## Shear modulus, volume per atom and elastic constant C11 for a set of crystals that contain tellurium

The table lists shear modulus, volume per atom and elastic constant C11 for 11 crystals that contain tellurium, calculated with r2SCAN+rVV10 in VASP.

```
crystal             shear modulus (GPa)  volume per atom (Å³)  C11 (GPa)
ScTe (NiAs type)                   39.0                  25.5     100.44
PtTe2 (CdI2 type)                  34.2                  25.0     163.93
MoTeS (R3m)                        33.2                  21.3     174.58
WMoTe2S2 (P-6m2)                   33.0                  21.6     165.13
WTe2 (P6_3/mmc)                    32.4                  25.7     139.10
MgSnTe2 (P4/mmm)                   30.2                  29.1      89.75
MoTeSe (R3m)                       29.7                  23.1     153.93
Tl2Te5 (I4/m)                      14.4                  35.1      41.14
MgCdHgTe3 (P3m1)                   13.4                  34.4      64.15
HgTe (zinc blende)                 13.4                  35.0      52.37
CdTe (wurtzite)                    13.2                  34.7      60.48
```

The highest shear modulus in the table belongs to ScTe (39.0 GPa), the lowest to CdTe (13.2 GPa). The data show a tendency for shear modulus to increase with elastic constant C11: entries with a higher elastic constant C11 mostly have a higher shear modulus.

Compared with ScTe, WMoTe2S2 has a higher elastic constant C11 (165.13 GPa against 100.44 GPa) but a lower shear modulus (33.0 GPa against 39.0 GPa), contrary to the tendency. A second exception is CdTe against Tl2Te5: the elastic constant C11 of CdTe is higher (60.48 GPa against 41.14 GPa), yet its shear modulus is lower (13.2 GPa against 14.4 GPa).